## Calculated band gap and effective electron mass for crystals of space group I-4

The values of band gap and effective electron mass shown here for 10 crystals of space group I-4 come from AK13 calculations carried out in VASP 6.6.1. The geometries used here come from an earlier relaxation with r2SCAN.

```json
[
  {"crystal": "BeAu2SnS4", "band gap (eV)": 0.78, "electron mass (mₑ)": 0.21},
  {"crystal": "Zn2GePbP4", "band gap (eV)": 0.91, "electron mass (mₑ)": 0.26},
  {"crystal": "CdAgAuSiS4", "band gap (eV)": 1.89, "electron mass (mₑ)": 0.30},
  {"crystal": "CdCuAgSiS4", "band gap (eV)": 1.97, "electron mass (mₑ)": 0.34},
  {"crystal": "BeAg2SnS4", "band gap (eV)": 1.93, "electron mass (mₑ)": 0.42},
  {"crystal": "NaCdAgSiS4", "band gap (eV)": 3.02, "electron mass (mₑ)": 0.44},
  {"crystal": "LiCdAgSiS4", "band gap (eV)": 3.09, "electron mass (mₑ)": 0.44},
  {"crystal": "Zn2SiGeP4", "band gap (eV)": 1.91, "electron mass (mₑ)": 0.60},
  {"crystal": "MgZnSiGeP4", "band gap (eV)": 2.15, "electron mass (mₑ)": 0.61},
  {"crystal": "Mg2SiGeP4", "band gap (eV)": 2.34, "electron mass (mₑ)": 0.78}
]
```

Of all the entries, LiCdAgSiS4 comes out with the largest band gap (3.09 eV) and BeAu2SnS4 with the smallest band gap (0.78 eV). A larger effective electron mass tends to go with a larger band gap, although not in every case. Comparing MgZnSiGeP4 and LiCdAgSiS4 shows an exception. The effective electron mass is larger for MgZnSiGeP4 (0.61 mₑ) than for LiCdAgSiS4 (0.44 mₑ). The band gap, however, is smaller for MgZnSiGeP4 (2.15 eV) than for LiCdAgSiS4 (3.09 eV). Of the crystals in the table, 7 contain silicon. Their mean band gap is 2.34 eV, while that of the others is 1.21 eV.